Calculations with r2SCAN in the unnamed plane-wave code supplied the minimum optical phonon frequency, electronic permittivity and mean nearest-neighbour distance of the 9 crystals of space group Pm that contain nitrogen shown in the table.

```
crystal    min. optical phonon at Γ (cm⁻¹)  electronic relative permittivity  mean nearest-neighbour distance (Å)
Si5GeN8                                161                               4.1                                1.737
Al2GaInN4                              121                               5.1                                1.926
Al5In3N8                                82                               5.2                                1.935
GaAl3N4                                181                               4.5                                1.894
Al5Ga3N8                               127                               4.6                                1.898
ScAl2GaN4                              153                               5.1                                1.916
Sc3Al5N8                               139                               5.1                                1.924
Al5B3N8                                128                               4.5                                1.688
YAl2GaN4                               125                               5.3                                1.929
```

The electronic permittivity and the mean nearest-neighbour distance tend to rise together in this table. One departure from the trend concerns Al5B3N8 and Si5GeN8. The electronic permittivity is 4.5 for Al5B3N8 and 4.1 for Si5GeN8, while the mean nearest-neighbour distance is 1.688 Å and 1.737 Å respectively, so the mean nearest-neighbour distance of Al5B3N8 is smaller.